This data set lists the elastic constant C12 and elastic constant C44 of 11 crystals of space group R-3m that contain cobalt, all calculated with MEAM in LAMMPS.

| crystal | C12 (GPa) | C44 (GPa) |
|---|---|---|
| CoCu | 147.18 | 56.83 |
| Co3Cu4 | 139.64 | 51.47 |
| CoCu3 | 124.27 | 45.57 |
| Al4Co | 93.20 | 48.61 |
| Fe2CoNi2 | 141.91 | 55.35 |
| Fe4CoNi2 | 137.95 | 57.41 |
| Co3Pd2 | 168.96 | 112.79 |
| MnCoNi6 | 165.89 | 13.34 |
| Mn2Fe3Co3 | 142.50 | 58.95 |
| CoNi3 | 136.44 | 81.26 |
| CrCo3 | 163.08 | 55.34 |

The elastic constant C44 does not follow the elastic constant C12 in any clear way here. Co3Pd2 has the highest elastic constant C12 in this set, 168.96 GPa, while Al4Co has the lowest, 93.20 GPa. MnCoNi6 and CrCo3 are a useful pair to compare. Their elastic constant C12 is nearly equal, 165.89 GPa and 163.08 GPa, while the elastic constant C44 differs clearly, 13.34 GPa and 55.34 GPa.